# Crystals that contain rhenium: density, mean nearest-neighbour distance, elastic constant C11 and elastic constant C44

For 10 crystals that contain rhenium, the table gives the density, mean nearest-neighbour distance, elastic constant C11 and elastic constant C44. These are calculated values, obtained with SevenNet-0 in SevenNet 0.13.0.

```
crystal,structure,density (g/cm³),mean nearest-neighbour distance (Å),C11 (GPa),C44 (GPa)
Fe8ReW3,P3m1,13.624,2.436,398,54.63
ReMo3,Pm-3n,12.431,2.585,467,58.49
Co2ReSi,Heusler,11.750,2.480,279,48.73
Fe2ReSi,Heusler,11.728,2.466,323,58.11
HgReO3,cubic perovskite,11.624,2.144,182,36.85
TiReGe,P-62m,11.287,2.576,266,41.75
Li2IrReO6,R3,7.919,1.948,208,85.36
RePbF6,R-3m,7.192,2.071,74,4.97
BaReF6,R-3m,5.862,2.091,59,12.80
SrReF6,R-3m,5.683,2.068,61,2.45
```

Of all entries, ReMo3 has the highest elastic constant C11 (467 GPa) and BaReF6 has the lowest elastic constant C11 (59 GPa). The elastic constant C11 mostly follows the density. Crystals whose density is higher generally show a higher elastic constant C11. There are exceptions, Fe8ReW3 among them. Its density (13.624 g/cm³) is higher than that of ReMo3 (12.431 g/cm³), while its elastic constant C11 (398 GPa) is lower than that of ReMo3 (467 GPa). Among these crystals, 3 contain fluorine. Their mean elastic constant C11 is 65 GPa, while the rest have a mean elastic constant C11 of 303 GPa.